Calculations with PBE, run in Quantum ESPRESSO, provide the surface energy and electron affinity of the 8 films with (10-10) faces below.

```
crystal,crystal structure,film,surface energy (J/m²),electron affinity (eV)
Si5PbC6(10-10),P31m,9.6 Å,2.296,4.3
ScAlN2(10-10),R-3m,3.5 Å,2.043,2.7
MgZrN2(10-10),R-3m,3.7 Å,1.989,3.3
Al3GaIn2N6(10-10),P31m,4.9 Å,1.648,4.2
Li3Al2GaO6(10-10),P31m,4.6 Å,1.109,3.7
ZnS(10-10),P6_3mc,6.7 Å,0.454,3.8
InSb(10-10),wurtzite,12.2 Å,0.307,4.1
Pb4SeS3(10-10),R-3m,4.9 Å,0.236,3.4
```

The electron affinity and the surface energy show no clear relation in this table. Averaged over the 3 crystals that contain nitrogen, the electron affinity is 3.4 eV. The remaining crystals average 3.9 eV.